For 10 point defects in crystals that contain iodine, we calculated the distance to the site's neighbours and substitution energy with MACE-MPA-0, using MACE 0.3.16, and the results are collected in the table below.

| crystal | crystal structure | defect | mean distance to neighbours (Å) | substitution energy (eV) |
|---|---|---|---|---|
| BaLi4Se2I2 | P4/mmm | Bi-doped, cell of 36 atoms | 2.722 | 3.1 |
| Al2GePbI2 | – | In-doped, sheet, cell of 24 atoms | 3.033 | 0.0 |
| BiSeI | Pnma | Pb-doped, cell of 24 atoms | 3.137 | −0.1 |
| PbIF | – | Au-doped, sheet, cell of 24 atoms | 2.890 | 1.9 |
| LiI | NiAs type | S-doped, cell of 48 atoms | 2.438 | 1.0 |
| RbI | rock salt | Te-doped, cell of 32 atoms | 3.588 | 1.8 |
| Y2C2IBr | – | Se-doped, sheet, cell of 24 atoms | 2.811 | 1.0 |
| YCI | – | Br-doped, sheet, cell of 24 atoms | 2.956 | −0.7 |
| Hf2IBrN2 | – | Se-doped, sheet, cell of 24 atoms | 2.980 | 1.1 |
| MgCdPI | P3m1 | As-doped, −1% biaxial strain in the (0001) plane, cell of 36 atoms | 2.567 | 0.1 |

The distance to the site's neighbours ranges from 2.438 Å for S-doped LiI up to 3.588 Å for Te-doped RbI. Within this table, the substitution energy and the distance to the site's neighbours show no clear relation to each other.

The defect energies are for neutral defects, where atoms are exchanged with the pure elements.